Density and volume per atom for a set of crystals of space group Cmmm

For 8 crystals of space group Cmmm, we calculated the density and volume per atom with optB88-vdW as implemented in Quantum ESPRESSO. The mean atomic mass in the table is not a result of the calculations. It follows directly from the chemical formula.

```
crystal  density (g/cm³)  volume per atom (Å³)  mean atomic mass (u)
Ge3PbO8            7.214                 10.61                  46.1
Sn3PbO8            7.425                 12.88                  57.6
AgMo              10.329                 16.38                 101.9
CuAu3             16.322                 16.65                 163.6
AgW               14.519                 16.68                 145.9
ZnAu3             15.741                 17.31                 164.1
NbAg               9.472                 17.60                 100.4
AgAu3             16.250                 17.85                 174.7
```

There is a tendency for the mean atomic mass to be higher where the volume per atom is larger. NbAg and CuAu3 run against this tendency. NbAg has the larger volume per atom of the two (17.60 Å³ against 16.65 Å³), yet its mean atomic mass is lower (100.4 u against 163.6 u). AgMo and CuAu3 have nearly the same volume per atom, 16.38 Å³ and 16.65 Å³, but their mean atomic mass differs clearly, 101.9 u against 163.6 u.